### Elastic constant C11, Debye temperature and Poisson's ratio of crystals with the rock-salt structure that contain arsenic

This table reports calculated elastic constant C11, Debye temperature and Poisson's ratio for 6 crystals with the rock-salt structure that contain arsenic. The calculations used PBEsol in VASP. The mean atomic mass requires no calculation, since it is fixed by the chemical formula.

| crystal | C11 (GPa) | mean atomic mass (u) | elastic Debye temperature (K) | Poisson's ratio |
|---|---|---|---|---|
| YAs | 201 | 81.9 | 352.5 | 0.23 |
| GdAs | 196 | 116.1 | 290.0 | 0.23 |
| ScAs | 215 | 59.9 | 414.6 | 0.24 |
| LaAs | 170 | 106.9 | 282.1 | 0.25 |
| TiAs | 308 | 61.4 | 432.2 | 0.28 |
| InAs | 152 | 94.9 | 238.3 | 0.33 |

Among the entries, the highest elastic constant C11 belongs to TiAs, at 308 GPa, and the lowest to InAs, at 152 GPa. Ordered by Debye temperature, the crystals fall in exactly the same sequence as when ordered by elastic constant C11.